**Calculated ionisation energy and minimum direct gap of films that contain oxygen**

Listed below are 7 films that contain oxygen together with their ionisation energy and minimum direct gap. Each value is the result of an optB88-vdW calculation performed in CP2K 2026.2. Prior to these calculations, all structures were relaxed with r2SCAN.

```
crystal,crystal structure,film,ionisation energy (eV),minimum direct gap (eV)
Cs2O(11-20),R-3m,10.3 Å,2.5,0.8
GaCuO2(11-20),R-3m,7.4 Å,4.9,0.5
HfO2(100),P4_2/nmc,8.9 Å,5.5,3.4
NaSbO3(11-20),R-3,8.0 Å,7.2,1.9
SrBi2O6(11-20),P-31m,11.2 Å,7.2,0.8
HfTiO4(100),I-4m2,3.9 Å,7.5,4.0
NaReO4(001),I4_1/a,8.7 Å,8.4,3.6
```

As a rule, the crystals whose minimum direct gap is larger are also those whose ionisation energy is higher. The tendency is not without exceptions. One departure from the trend concerns HfO2(100) and SrBi2O6(11-20). With a minimum direct gap of 3.4 eV, HfO2(100) lies above SrBi2O6(11-20) at 0.8 eV, but its ionisation energy, 5.5 eV, is lower than that of SrBi2O6(11-20), 7.2 eV. At the two ends of the range in ionisation energy are Cs2O(11-20), with 2.5 eV, and NaReO4(001), with 8.4 eV.